The rows hold 16 crystals that contain tellurium. Their effective electron mass and minimum direct gap are calculated values, obtained with GLLB-SC in GPAW 26.7.0. LDA was used for the relaxation that preceded these calculations. The mean atomic mass is not a calculated result. It follows from the formula.

| crystal | electron mass (mₑ) | mean atomic mass (u) | minimum direct gap (eV) |
|---|---|---|---|
| TlBiTeSe (R3m) | 0.142 | 154.98 | 0.5 |
| Ge3TeSeS (P3m1) | 0.186 | 76.09 | 0.5 |
| HgPbTeSe (P3m1) | 0.202 | 153.59 | 0.7 |
| CdHg5Te6 (C2) | 0.290 | 156.75 | 0.8 |
| Zn3TeS2 (P3m1) | 0.178 | 64.64 | 1.0 |
| Zn5CdTe6 (C222) | 0.077 | 100.41 | 1.0 |
| Zn5CdHg2Te8 (Pm) | 0.081 | 116.33 | 1.2 |
| Zn2TeSe (P3m1) | 0.131 | 84.33 | 1.2 |
| MgCd2HgTe4 (Pm) | 0.091 | 120.01 | 1.3 |
| ZnCd3Te2Se2 (Cmm2) | 0.097 | 101.97 | 1.4 |
| ZnPbTeSe (P3m1) | 0.386 | 119.79 | 1.6 |
| CdPbTeSe (P3m1) | 0.368 | 131.55 | 1.7 |
| Mg3Cd4HgTe8 (Pm) | 0.133 | 109.00 | 1.8 |
| MgPbTeSe (P3m1) | 0.457 | 109.52 | 2.2 |
| Zn6TeSe5 (R3) | 0.131 | 76.23 | 2.3 |
| Tl2TeCl6 (Fm-3m) | 0.507 | 83.23 | 3.7 |

At the top for effective electron mass stands Tl2TeCl6, with 0.507 mₑ. At the bottom stands Zn5CdTe6, with 0.077 mₑ. Minimum direct gap and effective electron mass show no clear relation in this table. Split the table. The 4 crystals that contain lead average 0.353 mₑ in effective electron mass, the remaining ones 0.170 mₑ.